A table of maximum gap near the Fermi level and maximum atomic spin moment for point defects in crystals that contain potassium

Here we look at 6 point defects in crystals that contain potassium. For each of them the table gives the maximum gap near the Fermi level and maximum atomic spin moment, calculated with LDA in GPAW. The crystal structures were relaxed beforehand with PBE, a different method from the one used for these values.

\begin{tabular}{lrrrr}
\hline
crystal & crystal structure & defect & max. gap near the Fermi level (eV) & max. spin moment of an atom (μB) \\
\hline
KBiTe2 & R-3m & As-doped, −0.8\% biaxial strain in the (0001) plane, cell of 28 atoms & 0.903 & 0.1 \\
K2GeAs2 & Ibam & Sn-doped, cell of 30 atoms & 0.361 & 0.2 \\
KNaTiF6 & F-43m & Ba-doped, cell of 36 atoms & 4.905 & 0.2 \\
KSrCO3F & Amm2 & Bi-doped, +2\% biaxial strain in the (11-20) plane, cell of 28 atoms & 2.617 & 0.3 \\
K5Br2Cl3 & C2/m & 16.7\% S & 3.174 & 0.4 \\
KFeS2 & C2/c & Se-doped, cell of 32 atoms & 0.305 & 2.5 \\
\hline
\end{tabular}

Of all the crystals listed, Ba-doped KNaTiF6 has the largest maximum gap near the Fermi level, at 4.905 eV. The smallest maximum gap near the Fermi level belongs to Se-doped KFeS2, at 0.305 eV. Knowing the maximum gap near the Fermi level of a crystal here tells us little about its maximum atomic spin moment.